Notes on crystals of space group P-6m2 that contain tin: elastic constant C13, minimum optical phonon frequency and elastic constant C44

Calculations with PET-OMat-S in UPET give the elastic constant C13, minimum optical phonon frequency and elastic constant C44 of 11 crystals of space group P-6m2 that contain tin. The table collects the results.

| crystal | C13 (GPa) | min. optical phonon at Γ (cm⁻¹) | C44 (GPa) |
|---|---|---|---|
| AgPd2Sn | 80.6 | 119.13 | 47 |
| Mn6AlSn | 46.0 | 111.94 | 52 |
| Mn2SiSn | 72.1 | 88.84 | 65 |
| NiCuSn2 | 66.8 | 70.55 | 51 |
| AgAu2Sn | 65.5 | 69.37 | 22 |
| Co3Au3Sn2 | 97.9 | 35.81 | 45 |
| AgSn3 | 37.8 | 22.58 | 11 |
| LaCeAl2Sn2 | 39.4 | −33.69 | 47 |
| In2AgAuSn2 | 35.4 | −41.13 | 5 |
| Y2ZnSnS6 | 57.8 | −100.29 | 32 |
| Al2NiAgSn2 | 41.3 | −122.14 | 7 |

A trend is visible. Crystals with a higher minimum optical phonon frequency mostly show a higher elastic constant C44. AgAu2Sn is an exception. Its minimum optical phonon frequency is higher than that of LaCeAl2Sn2 (69.37 cm⁻¹ against −33.69 cm⁻¹). Yet its elastic constant C44, 22 GPa, is lower than that of LaCeAl2Sn2, 47 GPa. At the top of the range lies AgPd2Sn, with a minimum optical phonon frequency of 119.13 cm⁻¹. At the bottom lies Al2NiAgSn2, with −122.14 cm⁻¹. A negative entry among the phonon frequencies marks an imaginary frequency. Its presence indicates that the structure, as given, is not stable.